The table lists density and volume per atom for 12 crystals of space group P4/mmm, calculated with PW91 in SIESTA 5.4.2. The mean atomic mass is taken from the formula, not computed.

| crystal | density (g/cm³) | mean atomic mass (u) | volume per atom (Å³) |
|---|---|---|---|
| PtRh | 16.63 | 149.0 | 14.879 |
| NiW | 14.98 | 121.3 | 13.443 |
| Cu9Pt2Rh | 11.53 | 88.7 | 12.778 |
| NiCu9Pt2 | 11.35 | 85.1 | 12.447 |
| Al2Ir | 7.80 | 82.1 | 17.477 |
| Ba2ZrHfO6 | 7.10 | 64.0 | 14.972 |
| Ba2ScTaO6 | 6.94 | 59.7 | 14.265 |
| Ba2SrSn3O9 | 6.52 | 57.5 | 14.640 |
| Sr2LaTaO6 | 5.95 | 59.1 | 16.491 |
| BaCaTi2O6 | 4.95 | 36.9 | 12.372 |
| Al2Mo | 4.27 | 50.0 | 19.419 |
| Mg3ZnO4 | 4.26 | 25.3 | 9.854 |

No consistent trend links mean atomic mass and volume per atom in these data. The volume per atom is largest for Al2Mo (19.419 Å³) and smallest for Mg3ZnO4 (9.854 Å³).